The following values of work function and surface energy were obtained from PBEsol calculations in SIESTA 5.4.2 for 10 films with (010) faces.

| crystal | crystal structure | film | work function (eV) | surface energy (J/m²) |
|---|---|---|---|---|
| Al5Cu4Ag(010) | Cm | 8.2 Å | 4.530 | 1.5 |
| OsSe2(010) | Pnnm | 8.9 Å | 4.902 | 1.4 |
| Ni2Pt(010) | P2_1/m | 5.3 Å | 4.554 | 2.9 |
| W3Si5Ge(010) | Fmm2 | 6.8 Å | 4.325 | 2.7 |
| TiTaSi4(010) | Amm2 | 5.3 Å | 4.438 | 2.2 |
| CrPbO4(010) | Cmmm | 13.4 Å | 5.925 | 0.5 |
| MgCu2O3(010) | Pmmn | 4.7 Å | 5.625 | 1.7 |
| Zr2SiC(010) | Pmc2_1 | 10.1 Å | 3.614 | 2.3 |
| Pt2SiGe(010) | Pmc2_1 | 18.0 Å | 4.625 | 2.0 |
| ZrVSe4(010) | Pc | 12.6 Å | 5.129 | 1.0 |

As a general tendency, the surface energy is lower where the work function is larger. One exception concerns Ni2Pt(010) and TiTaSi4(010). The work function is larger for Ni2Pt(010) (4.554 eV) than for TiTaSi4(010) (4.438 eV), while the surface energy of Ni2Pt(010), at 2.9 J/m², is higher than that of TiTaSi4(010), at 2.2 J/m². The tendency is also not followed by MgCu2O3(010) relative to OsSe2(010). At 5.625 eV, the work function of MgCu2O3(010) is larger than that of OsSe2(010) (4.902 eV), whereas the surface energy of MgCu2O3(010), at 1.7 J/m², is higher than that of OsSe2(010), at 1.4 J/m².